Comparison of longitudinal speed of sound and Debye temperature across crystals of space group Pmmm that contain germanium

Calculations with PET-OMAD-S in UPET gave the longitudinal speed of sound and Debye temperature of the 8 crystals of space group Pmmm that contain germanium shown below. Mean atomic mass is determined by the formula and was not calculated.

<table>
<tr><th>crystal</th><th>mean atomic mass (u)</th><th>longitudinal speed of sound (km/s)</th><th>elastic Debye temperature (K)</th></tr>
<tr><td>CsGeI2Cl</td><td>98.96</td><td>2.758</td><td>152.27</td></tr>
<tr><td>Ta2SiGe</td><td>115.65</td><td>4.622</td><td>299.70</td></tr>
<tr><td>ZrTiSiGe</td><td>59.95</td><td>5.278</td><td>322.99</td></tr>
<tr><td>Ti3NbSi2Ge2</td><td>54.74</td><td>5.671</td><td>364.87</td></tr>
<tr><td>TiNbSiGe</td><td>60.37</td><td>5.763</td><td>381.61</td></tr>
<tr><td>V2SiGe</td><td>50.65</td><td>6.516</td><td>480.23</td></tr>
<tr><td>Hf2SiGeO8</td><td>48.81</td><td>6.840</td><td>539.04</td></tr>
<tr><td>Si3GeO8</td><td>23.74</td><td>10.378</td><td>1011.82</td></tr>
</table>

Of all entries, Si3GeO8 has the highest Debye temperature, at 1011.82 K. CsGeI2Cl has the lowest, at 152.27 K. In this table, longitudinal speed of sound and Debye temperature rank the crystals identically.